Calculated bulk modulus, volume per atom and Young's modulus for crystals of space group Cm

Listed below are 8 crystals of space group Cm. Their bulk modulus, volume per atom and Young's modulus were calculated in UPET with PET-OMAD-S.

| crystal | bulk modulus (GPa) | volume per atom (Å³) | Young's modulus (GPa) |
|---|---|---|---|
| Zn6TeS5 | 69 | 20.566 | 80 |
| In4AsP3 | 62 | 26.084 | 77 |
| Al2Ga3Sb4As | 52 | 27.498 | 73 |
| ScGaInN3 | 147 | 13.617 | 149 |
| Sb4AsPS4 | 34 | 22.859 | 55 |
| InB5P6 | 136 | 13.361 | 234 |
| Zr2HfMoC4 | 242 | 11.822 | 384 |
| Bi3SbTe5Se | 30 | 32.176 | 40 |

On the whole, the higher the Young's modulus, the smaller the volume per atom. Against the trend, In4AsP3 has a higher Young's modulus than Sb4AsPS4, 77 GPa against 55 GPa, while its volume per atom of 26.084 Å³ is larger than the 22.859 Å³ of Sb4AsPS4. Volume per atom ranges from 11.822 Å³ for Zr2HfMoC4 to 32.176 Å³ for Bi3SbTe5Se. Mean volume per atom: 27.511 Å³ for the 3 crystals that contain antimony, 17.090 Å³ for the rest.

These calculations do not show whether all of these crystals can be made. Some exist only on paper.